Crystals that contain barium: Young's modulus, elastic constant C44 and bulk modulus

The table we put together listed the Young's modulus, elastic constant C44 and bulk modulus of 16 crystals that contain barium, all calculated with r2SCAN in the unnamed plane-wave code.

\begin{tabular}{lrrrr}
\hline
crystal & structure & Young's modulus (GPa) & C44 (GPa) & bulk modulus (GPa) \\
\hline
BaLaTi2O6 & Fm-3m & 271 & 104 & 191.50 \\
BaTiO3 & cubic perovskite & 293 & 133 & 180.85 \\
BaLaZr2O6 & Fm-3m & 153 & 34 & 168.77 \\
Ba3ZrHf2O9 & P4/mmm & 264 & 96 & 168.49 \\
Ba3Zr2O7 & I4/mmm & 179 & 55 & 130.33 \\
Ba2AgSbO6 & I4/m & 115 & 26 & 112.59 \\
BaNb2O6 & P-31m & 95 & 29 & 93.70 \\
BaHfS3 & cubic perovskite & 118 & 39 & 81.28 \\
BaO & NiAs type & 79 & 24 & 74.52 \\
BaInBO3F2 & P-62c & 86 & 34 & 70.76 \\
Ba2AlOsSe6 & Fm-3m & 64 & 24 & 66.52 \\
BaWO4 & I4\_1/a & 69 & 29 & 63.45 \\
BaTaS3 & P6\_3/mmc & 34 & 1 & 54.35 \\
BaSe & rock salt & 57 & 16 & 38.70 \\
BaCl2 & P-62m & 42 & 18 & 36.81 \\
Ba8Sb4H2O & I4/mmm & 54 & 17 & 34.94 \\
\hline
\end{tabular}

- The highest elastic constant C44 in the table belonged to BaTiO3 (133 GPa), and the lowest elastic constant C44 belonged to BaTaS3 (1 GPa).
- As a tendency rather than a strict rule, the crystals with the higher elastic constants C44 also had the higher Young's moduli.
- BaInBO3F2 and Ba2AgSbO6 were among the cases that broke the trend. With 34 GPa, BaInBO3F2 had an elastic constant C44 that was higher than the 26 GPa of Ba2AgSbO6, and still its Young's modulus of 86 GPa was lower than the 115 GPa of Ba2AgSbO6.
- Likewise, when we put BaCl2 next to BaSe, BaCl2 had the higher elastic constant C44 at 18 GPa compared with 16 GPa, but for Young's modulus it was the other way round from what the trend suggested, with 42 GPa for BaCl2 being lower than 57 GPa for BaSe.
- Among the 11 crystals that contain oxygen, the average elastic constant C44 was 53 GPa, against 20 GPa among all the others.